The table below lists the band gaps of 7 crystals of space group I-42m, calculated with r2SCAN+D3(BJ) in GPAW. Before these calculations, all structures were relaxed with a different method, PBEsol. The mean atomic mass depends only on the formula, so it is not a result of the calculations.

\begin{tabular}{lrr}
\hline
crystal & mean atomic mass (u) & band gap (eV) \\
\hline
GaIn3Bi4 & 156.3 & 0.000 \\
Cu2ZnSnS4 & 54.9 & 0.333 \\
ZnAg2SnS4 & 66.0 & 0.564 \\
KAg2PS4 & 51.8 & 1.714 \\
AlIn3P4 & 61.9 & 1.746 \\
AlGa3P4 & 45.0 & 1.909 \\
Li2ZnSnS4 & 40.8 & 2.288 \\
\hline
\end{tabular}

The band gap ranges from 0.000 eV for GaIn3Bi4 to 2.288 eV for Li2ZnSnS4. There is a general trend for the band gap to fall as the mean atomic mass rises, although it does not hold for every crystal. Compare ZnAg2SnS4 and Cu2ZnSnS4. The mean atomic mass of ZnAg2SnS4 (66.0 u) is higher than that of Cu2ZnSnS4 (54.9 u), but the band gap of ZnAg2SnS4 (0.564 eV) is larger than that of Cu2ZnSnS4 (0.333 eV). The 3 crystals that contain phosphorus have a mean band gap of 1.790 eV, compared with 0.796 eV for the rest.